The table lists the volume per atom, minimum direct gap and density of 11 crystals that contain sulfur, calculated with r2SCAN in VASP. Mean atomic masses were taken from the formulas and did not come from the calculations.

| crystal | volume per atom (Å³) | mean atomic mass (u) | minimum direct gap (eV) | density (g/cm³) |
|---|---|---|---|---|
| Ca2SeS (P-4m2) | 33.24 | 47.80 | 3.582 | 2.4 |
| Zr2Sn2SeS7 (Cm) | 24.28 | 60.27 | 0.605 | 4.1 |
| HfTi2Pb3S9 (Cmmm) | 23.09 | 78.96 | 0.587 | 5.7 |
| MgIn4CdS8 (F-43m) | 22.89 | 60.89 | 2.150 | 4.4 |
| MgZn3Se3S (Pm) | 22.72 | 61.18 | 2.178 | 4.5 |
| Hf3SnS8 (P2) | 21.96 | 75.89 | 0.835 | 5.7 |
| MgZn2CdS4 (Cm) | 21.70 | 49.46 | 2.532 | 3.8 |
| Cu4SiGeS6 (P1) | 17.84 | 45.60 | 0.787 | 4.2 |
| Mg3ZnS4 (C2/m) | 17.20 | 33.32 | 2.534 | 3.2 |
| ZnBeS2 (P-4m2) | 16.89 | 34.63 | 3.650 | 3.4 |
| BeS (P4_2/mnm) | 15.13 | 20.54 | 4.391 | 2.3 |

Of all entries, the minimum direct gap of BeS was largest (4.391 eV), and that of HfTi2Pb3S9 was smallest (0.587 eV). Crystals with a larger minimum direct gap mostly had a lower density. MgZn3Se3S was an exception when compared with Zr2Sn2SeS7. Its minimum direct gap was larger, 2.178 eV against 0.605 eV, and yet its density was higher, 4.5 g/cm³ against 4.1 g/cm³.